### Computed volume per atom and density of selected crystals of space group P-4m2

Table contents: volume per atom and density of 20 crystals of space group P-4m2, from PET-OMat-S calculations performed with UPET. Such calculations give no indication of whether every crystal here can be made. Some are hypothetical.

| crystal | volume per atom (Å³) | density (g/cm³) |
|---|---|---|
| Si11Ge | 20.652 | 2.56 |
| KLiTiN2 | 15.573 | 2.60 |
| Al3C2F | 10.947 | 3.13 |
| ScAlN2 | 12.584 | 3.30 |
| Ti3SnS8 | 19.742 | 3.64 |
| AlAgS2 | 21.566 | 3.83 |
| Si7Ge8Sn | 22.828 | 4.08 |
| ZrSiSe4 | 23.558 | 5.11 |
| ZnSnSb2 | 32.781 | 5.42 |
| ZrTiSe4 | 23.199 | 5.43 |
| InAgSe2 | 28.921 | 5.46 |
| AlGa2SbN4 | 12.965 | 5.51 |
| Na2ZnHgAs2 | 23.012 | 5.55 |
| Ba3Mg2Bi3 | 40.058 | 5.64 |
| Sn3C | 24.956 | 6.12 |
| La2MnSb4 | 29.185 | 6.66 |
| MnCo4Ni3 | 11.050 | 8.77 |
| Hf3SnO8 | 11.462 | 9.44 |
| Co2CuAuAs2 | 14.553 | 10.05 |
| TiTa3Co8 | 12.521 | 11.74 |

The density ranges from 2.56 g/cm³ for Si11Ge to 11.74 g/cm³ for TiTa3Co8. Volume per atom varies independently of density across the listed crystals, as far as the table shows. For a crystal, density is the ratio of the mean atomic mass to the volume per atom. In units of u and Å³, multiplying this ratio by 1.6605 yields g/cm³. The density averages 10.19 g/cm³ over the 3 entries that contain cobalt and 4.91 g/cm³ over all other entries.